## Computed band gap, maximum zone-centre phonon frequency without LO shift and volume per atom: crystals of space group R-3c

The table lists band gap, maximum zone-centre phonon frequency without LO shift and volume per atom for 8 crystals of space group R-3c, calculated with PBE in GPAW. Densities from PBE are usually slightly too low, because its volumes are slightly larger than measured.

```
crystal  band gap (eV)  max. phonon at Γ, no LO shift (cm⁻¹)  volume per atom (Å³)
Al2O3              5.8                                   720                 8.837
MgCO3              5.0                                  1413                 9.641
CdCO3              2.7                                  1352                11.951
Al2S3              2.4                                   396                17.584
Bi2O3              2.2                                   502                16.840
AlInO3             2.0                                   681                10.312
Ga2S3              0.3                                   354                18.841
Tl2O3              0.0                                   486                14.921
```

Volume per atom ranges from 8.837 Å³ for Al2O3 to 18.841 Å³ for Ga2S3. The volume per atom and the maximum zone-centre phonon frequency without LO shift tend to move in opposite directions: a larger volume per atom mostly comes with a lower maximum zone-centre phonon frequency without LO shift. The trend fails for MgCO3 against Al2O3. Volume per atom: 9.641 Å³ and 8.837 Å³. Maximum zone-centre phonon frequency without LO shift: 1413 cm⁻¹ and 720 cm⁻¹. So MgCO3 has the larger volume per atom, yet its maximum zone-centre phonon frequency without LO shift is higher.